Table of formation energy and shear modulus for crystals that contain palladium

Here we report calculated formation energy and shear modulus for 11 crystals that contain palladium. All values come from PET-OMat-S calculations run in UPET 0.3.1.

| crystal | structure | formation energy (eV/atom) | shear modulus (GPa) |
|---|---|---|---|
| CoPdPtW | Pmmm | 0.0285 | 105 |
| Pd3Ir2 | Immm | 0.1406 | 88 |
| CoNi2Pd | P2/m | 0.0686 | 86 |
| Fe14CoPd | Pm-3m | 0.0090 | 77 |
| MnNi4Pd2Pt | P4mm | -0.0806 | 74 |
| CoNi12PdPt2 | Fmm2 | -0.0105 | 71 |
| PdPt3Si4 | P-1 | -0.6375 | 64 |
| CoPd3B4 | Pm | -0.0521 | 57 |
| NiPd2Pt | Pmm2 | -0.0241 | 55 |
| Pd4Pt2Si3 | Amm2 | -0.7120 | 51 |
| Mg4ZnPd | C2/m | -0.2968 | 25 |

Broadly, where the formation energy is higher, the shear modulus is higher too. One exception is given by NiPd2Pt and MnNi4Pd2Pt: the formation energy is higher for NiPd2Pt (-0.0241 eV/atom) than for MnNi4Pd2Pt (-0.0806 eV/atom), while the shear modulus is lower for NiPd2Pt (55 GPa) than for MnNi4Pd2Pt (74 GPa).